## Results for point defects in crystals that contain barium: substitution energy and maximum atomic spin moment

This table lists the substitution energy and maximum atomic spin moment of 14 point defects in crystals that contain barium, calculated with PBEsol in Quantum ESPRESSO.

| crystal | crystal structure | defect | substitution energy (eV) | max. spin moment of an atom (μB) |
|---|---|---|---|---|
| BaInBO3F2 | P-62c | Zn-doped, cell of 48 atoms | 6.472 | 0.13 |
| Ba3TiFe2O9 | P-3m1 | Ga-doped, cell of 30 atoms | -0.525 | 3.76 |
| BaTi2PbO6 | I4mm | Cu-doped, cell of 40 atoms | 2.372 | 0.55 |
| BaTi2As2O | P4/mmm | Mn-doped, cell of 24 atoms | 2.129 | 2.49 |
| BaCaTi2O6 | Amm2 | N-doped, cell of 30 atoms | 5.220 | 0.46 |
| Ba2HF3 | R3m | S-doped, cell of 24 atoms | 5.806 | 0.32 |
| BaSrZrTiO6 | P4_2/m | V-doped, cell of 40 atoms | 3.136 | 0.66 |
| Ba2HfTiO6 | Fm-3m | Fe-doped, cell of 40 atoms | 6.577 | 1.62 |
| BaSrNiWO6 | F-43m | La-doped, cell of 40 atoms | -1.296 | 1.45 |
| BaTiO3 | R3m | V-doped, cell of 35 atoms | 2.482 | 0.53 |
| Ba3Sr3P4O16 | C2/m | Cl-doped, cell of 26 atoms | 4.596 | 0.10 |
| Ba2CoWO6 | Fm-3m | Cu-doped, cell of 40 atoms | 0.750 | 2.59 |
| BaSrCr2O6 | Fm-3m | W-doped, cell of 40 atoms | -2.216 | 1.64 |
| BaSrTi2O6 | I4mm | N-doped, cell of 30 atoms | 5.165 | 0.52 |

At 6.577 eV, the substitution energy of Fe-doped Ba2HfTiO6 is the highest substitution energy here. The lowest substitution energy is that of W-doped BaSrCr2O6, at -2.216 eV. On the whole, a larger maximum atomic spin moment goes along with a lower substitution energy in this table. Not every pair fits. The maximum atomic spin moment of Fe-doped Ba2HfTiO6 is larger than that of Cl-doped Ba3Sr3P4O16 (1.62 μB against 0.10 μB), and still the substitution energy of Fe-doped Ba2HfTiO6 is higher (6.577 eV against 4.596 eV). Mn-doped BaTi2As2O and La-doped BaSrNiWO6 also go against the trend. Mn-doped BaTi2As2O has the larger maximum atomic spin moment (2.49 μB against 1.45 μB), yet its substitution energy is higher (2.129 eV against -1.296 eV). Fe-doped Ba2HfTiO6 and W-doped BaSrCr2O6 nearly match in maximum atomic spin moment (1.62 μB and 1.64 μB), while their values of substitution energy, 6.577 eV and -2.216 eV, are clearly apart.

Defects are treated as neutral here, and the energies are for atoms exchanged with the pure elements.